Computed mean nearest-neighbour distance, formation energy and density for crystals of space group Cm that contain lead

Here we have 16 crystals of space group Cm that contain lead. For each one, the mean nearest-neighbour distance, formation energy and density were calculated with r2SCAN in VASP 6.6.1.

\begin{tabular}{lrrr}
\hline
crystal & mean nearest-neighbour distance (Å) & formation energy (eV/atom) & density (g/cm³) \\
\hline
Si5GePbC5 & 1.9609 & 0.34 & 5.10 \\
SiSnPbC & 2.2628 & 0.55 & 6.80 \\
Ge7Pb3C2 & 2.3022 & 0.58 & 7.00 \\
Cu4Hg2GePbSe2S6 & 2.3461 & -0.31 & 6.11 \\
Si3Ge5SnPb & 2.4554 & 0.11 & 5.27 \\
Si4Ge4Sn3Pb & 2.4732 & 0.13 & 5.17 \\
SiGePb & 2.4934 & 0.24 & 6.29 \\
Ge7Sn3Pb2 & 2.5695 & 0.16 & 6.16 \\
ZrSnPb2Se6 & 2.5951 & -0.72 & 5.39 \\
Zn2PbTe2Se & 2.6379 & -0.49 & 6.04 \\
GeSn2Pb3 & 2.7728 & 0.14 & 7.11 \\
Cd2PbTe2Se & 2.7734 & -0.54 & 6.33 \\
Hg2PbTe2Se & 2.7784 & -0.28 & 7.70 \\
GeSn3Pb3 & 2.8046 & 0.13 & 6.91 \\
Sn2Pb3Se4S & 2.8981 & -0.56 & 7.07 \\
Pb6Te3SeS2 & 2.9969 & -0.57 & 7.81 \\
\hline
\end{tabular}

Ge7Pb3C2 has the highest formation energy here, 0.58 eV/atom. ZrSnPb2Se6 has the lowest, -0.72 eV/atom. Now compare the mean nearest-neighbour distance with the formation energy. Crystals whose mean nearest-neighbour distance is larger mostly have a lower formation energy. This is a tendency, not a strict rule. Compare GeSn2Pb3 with Cu4Hg2GePbSe2S6. The mean nearest-neighbour distance is 2.7728 Å for GeSn2Pb3 and 2.3461 Å for Cu4Hg2GePbSe2S6. The formation energy is 0.14 eV/atom for GeSn2Pb3 and -0.31 eV/atom for Cu4Hg2GePbSe2S6. So here the trend breaks, since the formation energy of GeSn2Pb3 is higher. The mean nearest-neighbour distance of GeSn2Pb3 is 2.7728 Å. That of Cd2PbTe2Se is 2.7734 Å, nearly the same. But their formation energy values, 0.14 eV/atom and -0.54 eV/atom, are clearly apart. Take this series: Zn2PbTe2Se -0.49 eV/atom, Cd2PbTe2Se -0.54 eV/atom, Hg2PbTe2Se -0.28 eV/atom. One element steps down its group. The formation energy goes up at some steps and down at others.